### Results for point defects in crystals that contain oxygen: maximum gap near the Fermi level and maximum atomic spin moment

The table below holds the maximum gap near the Fermi level and maximum atomic spin moment of 12 point defects in crystals that contain oxygen, obtained from r2SCAN calculations performed in GPAW 26.7.0.

```
crystal    crystal structure                        defect  max. gap near the Fermi level (eV)  max. spin moment of an atom (μB)
ZnCr2O4             I4_1/amd  Cr vacancy, cell of 27 atoms                                1.07                               2.7
MgTiO3                   R-3                       16.7% P                                0.90                               0.3
ZrO2                P4_2/nmc     P-doped, cell of 24 atoms                                1.56                               0.2
Zr3HfO8                 Pmm2     Y-doped, cell of 24 atoms                                4.47                               0.1
ZnN2O6                  Pa-3  Zn vacancy, cell of 35 atoms                                3.66                               0.1
YAsO4                 I4_1/a    Ca-doped, cell of 24 atoms                                4.73                               0.1
MgCr2O4             I4_1/amd  Cr vacancy, cell of 27 atoms                                1.08                               2.7
GeO2                P4_2/mnm     B-doped, cell of 24 atoms                                2.34                               0.2
Ca2PbO4                 Pbam  Ca vacancy, cell of 27 atoms                                1.57                               0.4
CaH2CClO3               C2/m    La-doped, cell of 32 atoms                                3.32                               0.1
ZnO                rock salt  Zn vacancy, cell of 31 atoms                                1.56                               0.1
MnWO4                   P2/c   W vacancy, cell of 23 atoms                                0.37                               3.7
```

Among these crystals, the maximum gap near the Fermi level of Ca-doped YAsO4 is largest, at 4.73 eV. That of the W vacancy in MnWO4 is smallest, at 0.37 eV. In most cases, the maximum gap near the Fermi level is smaller where the maximum atomic spin moment is larger. The trend does not hold for B-doped GeO2 and the Zn vacancy in ZnO. Although the maximum atomic spin moment of B-doped GeO2 is larger (0.2 μB versus 0.1 μB), its maximum gap near the Fermi level, 2.34 eV, is larger than that of the Zn vacancy in ZnO, 1.56 eV.